## Table of effective hole mass and mean nearest-neighbour distance for crystals that contain germanium

Below are calculated values of the effective hole mass and mean nearest-neighbour distance for 10 crystals that contain germanium. The method is LDA, and the program is VASP.

```
crystal	structure	hole mass (mₑ)	mean nearest-neighbour distance (Å)
GeC7	Cm	0.6	1.59
HfSi2GeN4O2	P1	2.1	1.71
SiGeSn2O8	C2/m	1.3	1.85
Si7GeC8	P3m1	0.6	1.88
Ge5SnN8	R-3m	0.8	1.93
Zn4CdGeO6	R3	1.0	1.94
Hf2GeSnO8	Immm	1.6	1.96
Zr2GeSnO8	Immm	1.6	1.96
TiGeC2	P6_3mc	1.5	1.98
Zn2SiGeP4	I-4	0.2	2.28
```

At the top of the range in mean nearest-neighbour distance stands Zn2SiGeP4, with 2.28 Å. At the bottom stands GeC7, with 1.59 Å. For these crystals, the mean nearest-neighbour distance and the effective hole mass appear unrelated.

Whether each crystal can be made is not settled by such calculations. Some of them exist only on paper.